Crystals of two elements compared by densities

The table collects calculated densities for 14 crystals of two elements. The method was PBEsol+D3(BJ)+ATM, and the program GPAW 26.7.0. Unlike the other columns, the mean atomic mass was not calculated but taken from the formula.

| crystal | structure | mean atomic mass (u) | density (g/cm³) |
|---|---|---|---|
| MgS | zinc blende | 28 | 2.13 |
| CrN | zinc blende | 33 | 5.35 |
| CuI | zinc blende | 95 | 6.14 |
| CdO2 | CdI2 type | 48 | 7.02 |
| TiTe2 | CdI2 type | 101 | 7.14 |
| PbTe | rock salt | 167 | 8.71 |
| RuSi | CsCl type | 65 | 8.83 |
| Nb3Sn | Pm-3n | 99 | 9.41 |
| PdTe | NiAs type | 117 | 9.56 |
| NbRu | CsCl type | 97 | 10.67 |
| NbRh | P4/mmm | 98 | 10.85 |
| IrSn2 | fluorite | 143 | 11.52 |
| CuAu | P4/mmm | 130 | 15.38 |
| MnPt3 | Cu3Au type | 160 | 18.65 |

No crystal in the table exceeds MnPt3 in density, which reaches 18.65 g/cm³ there, and none falls below MgS, at 2.13 g/cm³. There is a tendency for mean atomic mass and density to go together: a higher mean atomic mass generally comes with a higher density. The tendency has exceptions. One is PbTe, which has a higher mean atomic mass than NbRh (167 u against 98 u) but a density of 8.71 g/cm³, lower than the 10.85 g/cm³ of NbRh. Although the atoms of PbTe are heavier on average than those of NbRh, PbTe has the lower density. The reason is its larger volume per atom, 31.9 Å³ compared with 15.0 Å³, since density equals mean atomic mass over volume per atom.